**Lattice parameter a and lattice parameter b across crystals of space group C222 that contain carbon**

For 8 crystals of space group C222 that contain carbon, we calculated the lattice parameter a and lattice parameter b. The calculations used PBE and were carried out in GPAW 26.7.0.

```
crystal  a (Å)    b (Å)
Sn2Se6C  6.586  13.0625
Ge2Se6C  6.492  12.3347
Sn2CO6   5.462   9.1208
SnC2O6   4.459   8.9506
Ti2CO6   5.481   8.7516
Ge2CO6   5.085   8.6308
GeC2O6   4.499   8.3077
Si2CO6   4.937   8.2024
```

There is a clear tendency here. The lattice parameter a is usually larger when the lattice parameter b is larger. Compare SnC2O6 with Ge2CO6. The lattice parameter b is 8.9506 Å for SnC2O6 and 8.6308 Å for Ge2CO6. The lattice parameter a is 4.459 Å for SnC2O6 and 5.085 Å for Ge2CO6. So SnC2O6 has the larger lattice parameter b but the smaller lattice parameter a. Sn2Se6C has the largest lattice parameter a in the table. The smallest belongs to SnC2O6. In Si2CO6 4.937 Å, Ge2CO6 5.085 Å, Sn2CO6 5.462 Å, a single element moves down its group. The lattice parameter a climbs steadily along the way.